The following table contains 11 crystals of space group C2/m. For each, the Poisson's ratio, transverse speed of sound, bulk modulus and mean nearest-neighbour distance were computed with PET-MAD-S 1.6 in UPET 0.3.1.

<table>
<tr><th>crystal</th><th>Poisson's ratio</th><th>transverse speed of sound (km/s)</th><th>bulk modulus (GPa)</th><th>mean nearest-neighbour distance (Å)</th></tr>
<tr><td>MgCd2C3N6</td><td>0.348</td><td>2.78</td><td>94.59</td><td>1.498</td></tr>
<tr><td>NaCo2AgO4</td><td>0.353</td><td>2.89</td><td>168.08</td><td>2.039</td></tr>
<tr><td>CuSbS2</td><td>0.390</td><td>1.70</td><td>66.86</td><td>2.550</td></tr>
<tr><td>Mg3SbAs</td><td>0.321</td><td>2.29</td><td>48.47</td><td>2.721</td></tr>
<tr><td>GaIn2Sb2As</td><td>0.331</td><td>1.75</td><td>55.33</td><td>2.808</td></tr>
<tr><td>Ge3SnSe4</td><td>0.235</td><td>2.39</td><td>50.63</td><td>2.764</td></tr>
<tr><td>ScBP2</td><td>0.234</td><td>4.52</td><td>104.22</td><td>2.080</td></tr>
<tr><td>Si3Sn</td><td>0.252</td><td>3.45</td><td>72.55</td><td>2.406</td></tr>
<tr><td>TiAl6W</td><td>0.197</td><td>4.23</td><td>127.59</td><td>2.679</td></tr>
<tr><td>Hg3Os4Si3</td><td>0.361</td><td>1.73</td><td>135.38</td><td>2.524</td></tr>
<tr><td>Hf3Ti2N5</td><td>0.247</td><td>3.61</td><td>228.77</td><td>2.177</td></tr>
</table>

Across the table, the bulk modulus tends to decrease as the mean nearest-neighbour distance increases, though not in every case. One departure from the trend concerns TiAl6W and Si3Sn. With a mean nearest-neighbour distance of 2.679 Å, TiAl6W lies above Si3Sn at 2.406 Å, but its bulk modulus, 127.59 GPa, is higher than that of Si3Sn, 72.55 GPa. The tendency likewise fails for Hg3Os4Si3 relative to MgCd2C3N6. With values of 2.524 Å and 1.498 Å, the mean nearest-neighbour distance of Hg3Os4Si3 is larger, whereas its bulk modulus (135.38 GPa) is higher than that of MgCd2C3N6 (94.59 GPa).